**Calculated maximum shift of a host atom and outward shift of the neighbours of point defects in crystals that contain vanadium**

For 17 point defects in crystals that contain vanadium, the maximum shift of a host atom and outward shift of the neighbours given here were calculated with PET-OMat-S, using UPET 0.3.1.

| crystal | crystal structure | defect | max. shift of a host atom (Å) | mean outward shift of neighbours (Å) |
|---|---|---|---|---|
| VB2 | P6/mmm | B vacancy, cell of 23 atoms | 0.04 | 0.0 |
| VMoN2 | P-3m1 | Mo-on-V antisite, cell of 36 atoms | 0.04 | 0.0 |
| NbVO4 | I4_1md | V-on-Nb antisite, cell of 36 atoms | 0.08 | 0.0 |
| LiMgVO4 | Cmcm | V vacancy, cell of 27 atoms | 0.30 | 0.0 |
| TaNbV2O8 | Cmm2 | V vacancy (site 2 of 2), cell of 23 atoms | 0.26 | 0.2 |
| VCoSb | half-Heusler | Sb vacancy, cell of 23 atoms | 0.19 | 0.0 |
| TiVCo2Si2 | Pmn2_1 | Ti-on-V antisite, cell of 24 atoms | 0.05 | 0.0 |
| Rb4VS4 | P-43m | V vacancy, cell of 35 atoms | 0.89 | 0.9 |
| HfTiV2O8 | Cmm2 | V vacancy (site 2 of 2), cell of 23 atoms | 0.68 | 0.2 |
| VAl | WC type | V vacancy, cell of 35 atoms | 0.06 | 0.0 |
| HfVO4 | Cmmm | Hf-on-V antisite, cell of 24 atoms | 0.08 | 0.1 |
| Hf2TiVO8 | Pm | Hf vacancy (site 2 of 2), cell of 23 atoms | 1.01 | 0.3 |
| Nb2VN3 | R32 | Nb-on-V antisite, cell of 24 atoms | 0.04 | 0.0 |
| Ta2VOs | Heusler | Os vacancy, cell of 31 atoms | 0.05 | 0.0 |
| TiV3O8 | Cmmm | V vacancy (site 2 of 2), cell of 23 atoms | 0.36 | 0.1 |
| Hf2NbVO8 | Cmm2 | Hf vacancy (site 2 of 2), cell of 23 atoms | 0.34 | 0.2 |
| Sr2ScVO6 | I4/m | O vacancy (6-fold site), cell of 29 atoms | 0.51 | 0.2 |

Among the 4 crystals that contain hafnium, the maximum shift of a host atom averages 0.53 Å, while the others average 0.22 Å. The outward shift of the neighbours and the maximum shift of a host atom tend to rise together: a larger outward shift of the neighbours usually comes with a larger maximum shift of a host atom. Not every pair follows the pattern. For the Hf-on-V antisite in HfVO4 and the V vacancy in LiMgVO4, the outward shifts of the neighbours are 0.1 Å and 0.0 Å, so the Hf-on-V antisite in HfVO4 has the larger outward shift of the neighbours, yet the maximum shifts of a host atom are 0.08 Å and 0.30 Å, and the maximum shift of a host atom of the Hf-on-V antisite in HfVO4 is the smaller one. The tendency is broken again by the V vacancy in TaNbV2O8 and the V vacancy in TiV3O8. With 0.2 Å, the outward shift of the neighbours of the V vacancy in TaNbV2O8 is larger than the 0.1 Å of the V vacancy in TiV3O8, whereas its maximum shift of a host atom is smaller, at 0.26 Å compared with 0.36 Å.